Crystals that contain antimony, density, formation energy and mean nearest-neighbour distance

This table lists the density, formation energy and mean nearest-neighbour distance of 9 crystals that contain antimony, which I calculated with LDA in VASP. Note on the mean atomic mass: it is derived from the formula, not from the calculations.

```
crystal,density (g/cm³),formation energy (eV/atom),mean nearest-neighbour distance (Å),mean atomic mass (u)
Bi5SbTe5Se4 (Cm),7.8,-0.2490,2.9381,141.37
Ba2AgAuSb2 (P-6m2),7.8,-0.8823,3.0006,137.17
GaInSb2 (Pmn2_1),5.8,-0.0779,2.6642,107.02
SbAs5Te5Se4 (Cm),6.3,-0.0476,2.7113,96.68
Al3InSb4 (R3m),4.7,-0.1149,2.6667,85.35
Zn2SbBr (P3m1),5.1,-0.2392,2.5631,83.11
AlGaSb4P3N3 (P3m1),4.8,0.1157,2.2199,59.89
Sb3N5 (Imm2),7.2,0.4118,2.0372,54.41
NaLi2Sb (P6_3mc),3.1,-0.5831,2.8045,39.66
```

- On the whole, a larger mean nearest-neighbour distance goes with a lower formation energy in this table.
- SbAs5Te5Se4 has a larger mean nearest-neighbour distance than Zn2SbBr (2.7113 Å against 2.5631 Å), yet its formation energy is higher (-0.0476 eV/atom against -0.2392 eV/atom).
- The formation energy ranges from -0.8823 eV/atom for Ba2AgAuSb2 up to 0.4118 eV/atom for Sb3N5.

Volumes from LDA tend to be a little smaller than measured, which makes the densities a little too high. Whether each of these crystals can be made is not something these calculations can tell. A few exist only on paper.